## Values of band gap, elastic constant C44, transverse speed of sound and volume per atom across crystals that contain selenium

For 17 crystals that contain selenium, the band gap, elastic constant C44, transverse speed of sound and volume per atom were calculated with r2SCAN using the unnamed plane-wave code and are given below.

```
crystal              band gap (eV)  C44 (GPa)  transverse speed of sound (km/s)  volume per atom (Å³)
Zn2TeSe (R3m)                1.038       23.6                              2.23                 25.62
AlCuSe2 (I-42d)              1.500       43.3                              2.57                 21.61
Mg6Se5S (R3)                 3.424       16.5                              2.41                 25.66
GeSe (R3m)                   0.471       28.8                              2.03                 23.74
Ga3CuAs2Se2 (P-4m2)          0.297       49.2                              2.67                 22.30
Y4Se3 (R-3m)                 0.000       47.3                              2.65                 25.90
Nb3Se4 (P6_3/m)              0.000       62.7                              2.69                 22.05
Pb4TeSe3 (R3m)               0.776       15.3                              1.43                 31.43
ZnCd5SeS5 (P31m)             1.575       16.1                              1.97                 24.88
Ge2SeS (P4/mmm)              0.000       35.8                              3.18                 20.98
Zr5Se4 (I4/m)                0.000       53.3                              2.32                 22.23
Cu2Se (Pn-3m)                1.915        0.5                              0.33                 23.12
LaSe (rock salt)             0.000       18.0                              2.32                 28.47
ZnAlSbSe (R3m)               0.592       27.2                              2.56                 26.24
LiIn2BiSe2 (I-4m2)           0.000       20.0                              1.66                 30.06
Hg5Se2S3 (I-4m2)             0.000       21.1                              1.35                 27.41
PbSe (rock salt)             0.665       18.3                              1.91                 29.47
```

Ge2SeS has the highest transverse speed of sound in the table at 3.18 km/s, while Cu2Se has the lowest at 0.33 km/s. A higher elastic constant C44 mostly goes with a higher transverse speed of sound. The trend does not hold for GeSe and Mg6Se5S. Although the elastic constant C44 of GeSe is higher (28.8 GPa versus 16.5 GPa), its transverse speed of sound, 2.03 km/s, is lower than that of Mg6Se5S, 2.41 km/s.